# Table of net spin moment per atom, density of states near the Fermi level and degree of spin polarisation near the Fermi level for crystals of space group Pmm2 that contain nickel

For 6 crystals of space group Pmm2 that contain nickel we computed the net spin moment per atom, density of states near the Fermi level and degree of spin polarisation near the Fermi level at the PBE level in VASP. The results are given in the following table. All calculations start from structures relaxed with PBEsol. Calculations of this kind do not show whether all of these crystals can be made, and some of them exist only on paper.

| crystal | net moment per atom (μB) | DOS within 0.2 eV of the Fermi level (states/eV per atom) | degree of spin polarisation (%) |
|---|---|---|---|
| MnNiPd2 | 1.15 | 1.1 | 7 |
| Mn2FeNi4Pt | 1.29 | 1.1 | 20 |
| Fe2CoNi3Pt2 | 1.29 | 0.6 | 45 |
| MnCoNiPd | 1.55 | 0.8 | 45 |
| Fe2Ni3Pt3 | 1.17 | 0.8 | 56 |
| FeCoNi2 | 1.37 | 0.7 | 57 |

- For the degree of spin polarisation near the Fermi level, the range runs from 7 % for MnNiPd2 up to 57 % for FeCoNi2.
- As a rule of thumb for this table, the higher the degree of spin polarisation near the Fermi level, the lower the density of states near the Fermi level, although the trend is not strict.
- One exception is Fe2Ni3Pt3 compared with Fe2CoNi3Pt2: Fe2Ni3Pt3 has the higher degree of spin polarisation near the Fermi level of the two (56 % against 45 %), yet its density of states near the Fermi level is higher (0.8 states/eV per atom against 0.6 states/eV per atom).
- On average, the degree of spin polarisation near the Fermi level is 24 % for the 3 crystals that contain manganese and 53 % for all others.